## Calculated formation energies of crystals of space group R3m

Formation energies, calculated with PET-OMat-S in UPET 0.3.1, for 14 crystals of space group R3m. Values are below. The mean atomic mass column comes from the formula, not from the calculations.

| crystal | formation energy (eV/atom) | mean atomic mass (u) |
|---|---|---|
| CdPb3Se2S2 | −0.53 | 119.51 |
| CrCdTeSe | −0.23 | 92.74 |
| AlGa3Sb4 | −0.14 | 90.40 |
| TiCuRu2 | 0.13 | 78.39 |
| AlGaIn2As4 | −0.29 | 78.25 |
| NaInPI | −0.55 | 73.92 |
| Mg2Zn2TeSe3 | −0.85 | 67.99 |
| SnC | 0.76 | 65.36 |
| Be3PbSe2S2 | −0.69 | 57.04 |
| CuPdSi3Ge | 0.00 | 54.48 |
| CaAl4As4Se | −0.66 | 52.67 |
| Si3Ge2Sn2C3 | 0.43 | 50.30 |
| Si5GeC4 | −0.02 | 26.11 |
| Al2B3N5 | −1.01 | 15.64 |

Sorting by formation energy says little about mean atomic mass here. 3 crystals contain carbon. Their mean formation energy is 0.39 eV/atom. The others average −0.44 eV/atom. Largest value of formation energy is for SnC (0.76 eV/atom). Smallest is for Al2B3N5 (−1.01 eV/atom).